We calculated mean nearest-neighbour distance, band gap and density for 11 crystals that contain magnesium. The method was WC, and the program was GPAW 26.7.0.

```
crystal   structure  mean nearest-neighbour distance (Å)  band gap (eV)  density (g/cm³)
MgCO3          R-3c                                 1.45          5.032            3.006
MgAlGaO4       Imma                                 1.95          3.841            4.340
MgZnO2          R3m                                 1.97          1.609            4.266
MgP4         P2_1/c                                 2.27          0.351            2.541
MgAs4        P2_1/c                                 2.49          0.000            4.667
MgSc      CsCl type                                 3.08          0.000            2.549
MgPd           R-3m                                 2.70          0.000            6.708
Mg4SiGe      P4/mmm                                 2.75          0.000            2.568
YMg       CsCl type                                 3.25          0.000            3.547
MgAs2P2      P2_1/c                                 2.37          0.000            3.682
Mg2ZnPd     Heusler                                 2.76          0.000            5.627
```

As a tendency, a larger mean nearest-neighbour distance goes with a smaller band gap. Of all entries, YMg has the largest mean nearest-neighbour distance (3.25 Å). MgCO3 has the smallest (1.45 Å). A similar mean nearest-neighbour distance does not mean a similar band gap. MgAlGaO4 and MgZnO2 have 1.95 Å and 1.97 Å, but 3.841 eV and 1.609 eV.